Listed in the table are the densities of states at the Fermi level of 10 crystals that contain copper, computed with PBEsol using the SIESTA 5.4.2 code. Keep in mind that a different method, PBE, was used to relax the crystal structures before these calculations were done. Unlike the other columns, the mean atomic mass needs no calculation of this kind, since it is fixed by the formula.

| crystal | structure | mean atomic mass (u) | DOS at the Fermi level (states/eV per atom) |
|---|---|---|---|
| GaInCuAgO4 | P3m1 | 52.5 | 0.05 |
| NaGaInCuO4 | P3m1 | 41.9 | 0.15 |
| AlInCu2Au2 | P-6m2 | 110.5 | 0.19 |
| AlInCu2Pt2 | P-6m2 | 109.8 | 0.30 |
| Cu5Pt | C2/m | 85.5 | 0.35 |
| Fe3Cu3Sn2 | P-6m2 | 74.4 | 0.39 |
| BaCu2As2 | I4/mmm | 82.9 | 0.47 |
| AlInCo2Cu2 | P-6m2 | 64.5 | 0.60 |
| V3Cu3Sn2 | P-6m2 | 72.6 | 0.76 |
| Mn3Cu3Sn2 | P-6m2 | 74.1 | 0.82 |

We looked for a connection between mean atomic mass and density of states at the Fermi level in these data but found none that is clear. A similar mean atomic mass does not guarantee a similar density of states at the Fermi level. Fe3Cu3Sn2 has 74.4 u and Mn3Cu3Sn2 has 74.1 u, yet their density of states at the Fermi level values are 0.39 states/eV per atom and 0.82 states/eV per atom. Taking the mean density of states at the Fermi level of the 3 crystals that contain tin gives 0.66 states/eV per atom, and the same mean for all the others gives 0.30 states/eV per atom. These results do not show that every crystal listed can be made. Some of them have so far existed only on paper.